This brief records the work function and surface energy calculated for 8 films with (010) faces. All values came from PBE calculations run in VASP.

| crystal | crystal structure | film | work function (eV) | surface energy (J/m²) |
|---|---|---|---|---|
| WMo2(010) | Fmmm | 9.0 Å | 4.69 | 2.94 |
| Ta2Mo3(010) | Fmmm | 9.2 Å | 4.62 | 2.56 |
| Ta2WCN2(010) | Amm2 | 18.4 Å | 4.44 | 3.16 |
| GaCoCuAs(010) | Pmn2_1 | 5.8 Å | 4.43 | 1.43 |
| CdAg2Sn(010) | P2_1/m | 7.2 Å | 4.32 | 0.47 |
| ZrNb2(010) | Fmmm | 9.9 Å | 4.29 | 1.72 |
| In2Cu(010) | C2/m | 8.9 Å | 3.87 | 0.42 |
| Ba2AlAs(010) | Amm2 | 12.7 Å | 2.84 | 0.61 |

Where the surface energy was higher, the work function was usually larger too. An exception appeared between Ta2WCN2(010) and WMo2(010). The surface energy was 3.16 J/m² for Ta2WCN2(010) and 2.94 J/m² for WMo2(010), but the work function was 4.44 eV and 4.69 eV, so the work function of Ta2WCN2(010) was smaller. Across the table, the surface energy ranged from 0.42 J/m² for In2Cu(010) to 3.16 J/m² for Ta2WCN2(010).